## Crystals of space group Fm-3m: formation energy and minimum direct gap

This table lists the formation energy and minimum direct gap of 13 crystals of space group Fm-3m, which I calculated with r2SCAN in GPAW 26.7.0. The column with the mean atomic mass comes from the formulas, not from the calculations.

| crystal | formation energy (eV/atom) | minimum direct gap (eV) | mean atomic mass (u) |
|---|---|---|---|
| BaZr2PbO6 | -3.13 | 3.5 | 62 |
| Na3GaF6 | -2.92 | 6.4 | 25 |
| Ba2NbInO6 | -2.90 | 4.1 | 58 |
| Cs2RbBiF6 | -2.81 | 5.4 | 67 |
| Ba3WO6 | -2.81 | 3.2 | 69 |
| Tl2SnF6 | -2.43 | 4.9 | 71 |
| LaTaPb2O6 | -2.36 | 2.0 | 83 |
| Rb2TiCl6 | -2.12 | 2.5 | 48 |
| Cs2SnCl6 | -1.81 | 3.2 | 66 |
| Cs2GeCl6 | -1.66 | 2.6 | 61 |
| Cs2PbCl6 | -1.62 | 1.7 | 76 |
| K2SnI6 | -1.13 | 0.3 | 106 |
| Cs2AgSbI6 | -1.11 | 1.7 | 126 |

Of all the crystals here, Na3GaF6 has the largest minimum direct gap (6.4 eV) and K2SnI6 the smallest minimum direct gap (0.3 eV). The formation energy and the minimum direct gap tend to run against each other: where the formation energy is higher, the minimum direct gap is mostly smaller. Against this tendency, the minimum direct gap of Cs2RbBiF6 (5.4 eV) is larger than that of BaZr2PbO6 (3.5 eV), although Cs2RbBiF6 has a higher formation energy (-2.81 eV/atom against -3.13 eV/atom). The tendency likewise fails for Cs2SnCl6 against LaTaPb2O6. The formation energy is higher for Cs2SnCl6 (-1.81 eV/atom) than for LaTaPb2O6 (-2.36 eV/atom), while the minimum direct gap is larger for Cs2SnCl6 (3.2 eV) than for LaTaPb2O6 (2.0 eV). I find no steady trend in the minimum direct gap along Cs2GeCl6 2.6 eV, Cs2SnCl6 3.2 eV, Cs2PbCl6 1.7 eV, where a single element moves down a group.

Whether each of these crystals can be made is not something these calculations can tell. A few exist only on paper.